The table below lists the elastic constant C11, density and volume per atom of 15 crystals of space group I4_1md. All values were calculated with PBEsol in VASP.

```
crystal	C11 (GPa)	density (g/cm³)	volume per atom (Å³)
BaAlGe	69.3	4.848	27.052
TiMoC	457.2	6.830	12.629
TaAs	305.0	12.436	17.083
SnSiO4	411.4	5.811	10.039
SrPdTe	93.3	6.757	26.348
BaPdTe	93.8	7.259	28.316
NbN	722.6	8.335	10.650
YAlGe	126.5	5.117	20.391
Ga2TeSe2	53.4	5.010	28.172
CaPdTe	89.5	6.214	24.415
IrSnO4	441.2	9.066	11.446
MoAs	323.5	8.919	15.907
TiWN	549.7	11.578	11.747
TiMoN	459.3	7.406	11.795
SiCO4	274.5	3.031	9.505
```

The elastic constant C11 and the volume per atom tend to move in opposite directions. The tendency does not hold for TiMoC and SiCO4. Of the two, TiMoC has the higher elastic constant C11, at 457.2 GPa compared with 274.5 GPa. Its volume per atom, however, is larger: 12.629 Å³ compared with 9.505 Å³. TiWN and SnSiO4 form a second exception. TiWN has the higher elastic constant C11 of the two, at 549.7 GPa against 411.4 GPa. Its volume per atom, however, is larger than that of SnSiO4, at 11.747 Å³ against 10.039 Å³.